This table gives formation energy and density for 11 crystals that contain antimony. Calculations done in VASP 6.6.1 at the PBE level. Not computed: mean atomic mass. It is fixed by the formula.

| crystal | structure | formation energy (eV/atom) | mean atomic mass (u) | density (g/cm³) |
|---|---|---|---|---|
| HfHgSbN | P3m1 | 0.22 | 129 | 8.2 |
| Ga3SbN4 | Pm | -0.01 | 48 | 6.1 |
| Na2Al2SiSb | P4mm | -0.13 | 42 | 2.9 |
| GaIn5Sb2As3P | Cm | -0.19 | 95 | 5.2 |
| AlIn2SbAs2 | Cm | -0.24 | 88 | 5.0 |
| Ba3SbN | P6_3/mmc | -0.82 | 110 | 5.3 |
| K3SbS4 | R3c | -0.89 | 46 | 2.5 |
| AuSn2SbO6 | Pmm2 | -1.01 | 65 | 7.8 |
| NaLaSbI | P4/mmm | -1.18 | 103 | 4.9 |
| VBi2SbO8 | I-4 | -1.62 | 60 | 7.3 |
| LaMnSbO | P4/nmm | -1.65 | 83 | 6.5 |

Formation energy and mean atomic mass do not follow each other here in any clear way.